# Crystals of space group Immm that contain nitrogen compared by formation energy, lattice parameter b and lattice parameter a

Calculations with PBEsol in ABINIT give the formation energy, lattice parameter b and lattice parameter a shown here. The set holds 6 crystals of space group Immm that contain nitrogen. Mean atomic mass needs no calculation. The formula alone gives it.

| crystal | formation energy (eV/atom) | mean atomic mass (u) | b (Å) | a (Å) |
|---|---|---|---|---|
| Y2In3N5 | -0.6560 | 59.23 | 4.7954 | 3.36 |
| Y2Ga3N5 | -0.7263 | 45.70 | 4.6629 | 3.17 |
| Sc3In2N5 | -1.1747 | 43.45 | 4.5499 | 3.23 |
| Y2Al3N5 | -1.2703 | 32.88 | 4.5872 | 3.09 |
| Sc3Al2N5 | -1.7577 | 25.89 | 4.3794 | 3.03 |
| Y2Sc3N5 | -1.9568 | 38.27 | 4.6489 | 3.27 |

Compare the two ends. Y2In3N5 shows the largest lattice parameter b, 4.7954 Å. Sc3Al2N5 shows the smallest lattice parameter b, 4.3794 Å. Look at mean atomic mass and lattice parameter b side by side. A higher mean atomic mass usually comes with a larger lattice parameter b.

One exception is Sc3In2N5 compared with Y2Al3N5. The mean atomic mass of Sc3In2N5 is higher (43.45 u against 32.88 u). Its lattice parameter b, 4.5499 Å, is still smaller than the 4.5872 Å of Y2Al3N5. A mean lattice parameter b of 4.5261 Å holds for the 3 crystals that contain scandium. The remaining crystals average 4.6818 Å.